# Maximum zone-centre phonon frequency without LO shift, Young's modulus and minimum optical phonon frequency of crystals that contain selenium

For 7 crystals that contain selenium, the maximum zone-centre phonon frequency without LO shift, Young's modulus and minimum optical phonon frequency below were calculated with PET-OMat-S+D3(BJ) using UPET.

| crystal | max. phonon at Γ, no LO shift (cm⁻¹) | Young's modulus (GPa) | min. optical phonon at Γ (cm⁻¹) |
|---|---|---|---|
| Sc2SeS2 (P-3m1) | 372 | 24.1 | −29.54 |
| In6Te3Se2S (Cm) | 240 | 31.8 | 28.52 |
| MgGa2Se4 (R-3m) | 314 | 31.8 | 30.07 |
| In4TeSe2S (Pm) | 269 | 33.5 | 34.14 |
| Ga3InTeSe3 (P3m1) | 287 | 38.5 | 17.35 |
| GeSnSe2S2 (Pm) | 325 | 46.7 | 72.46 |
| BiSbTeSe2 (P2/m) | 175 | 46.9 | 36.70 |

Where the Young's modulus is higher, the minimum optical phonon frequency is mostly higher as well. Ga3InTeSe3 and MgGa2Se4 run against the tendency. Ga3InTeSe3 has the higher Young's modulus, 38.5 GPa against 31.8 GPa, yet the lower minimum optical phonon frequency, 17.35 cm⁻¹ against 30.07 cm⁻¹. The highest minimum optical phonon frequency belongs to GeSnSe2S2 (72.46 cm⁻¹), the lowest minimum optical phonon frequency to Sc2SeS2 (−29.54 cm⁻¹). The table gives imaginary phonon frequencies as negative numbers. Any such value means the structure is not stable in this form.